Comparing minimum direct gaps among crystals that contain arsenic

The table summarizes LDA results from GPAW 26.7.0 for the minimum direct gaps of 8 crystals that contain arsenic. The crystal structures had been relaxed beforehand with PBE+D3(BJ). The mean atomic mass in the table requires no calculation, since it follows from the formula. Calculations of this kind do not tell us whether all of these crystals can actually be made, and some of them exist only on paper.

\begin{tabular}{lrrr}
\hline
crystal & structure & minimum direct gap (eV) & mean atomic mass (u) \\
\hline
Si3As2O9 & P6\_3/m & 4.80 & 27.0 \\
Al2AsPO8 & P222 & 3.47 & 24.0 \\
As2O3 & P2\_1/c & 3.28 & 39.6 \\
BiAsN2F2 & C2/c & 2.10 & 58.3 \\
AuBiAsCl & R3m & 0.93 & 129.1 \\
AlB3As4 & Imm2 & 0.71 & 44.9 \\
AlSb2AsP2 & Cm & 0.45 & 67.9 \\
Bi3AsSe6 & Cm & 0.26 & 117.6 \\
\hline
\end{tabular}

The minimum direct gap spans from 0.26 eV for Bi3AsSe6 up to 4.80 eV for Si3As2O9. In this set the mean atomic mass and the minimum direct gap pull in opposite directions: where the mean atomic mass is higher, the minimum direct gap is mostly smaller. Not every crystal follows this pattern. Compare AuBiAsCl and AlSb2AsP2, whose mean atomic mass values are 129.1 u and 67.9 u, respectively. Although the mean atomic mass of AuBiAsCl is higher, its minimum direct gap (0.93 eV) is larger than that of AlSb2AsP2 (0.45 eV). Taken as a group, the 3 crystals that contain oxygen show a mean minimum direct gap of 3.85 eV. For the remaining crystals the mean is 0.89 eV.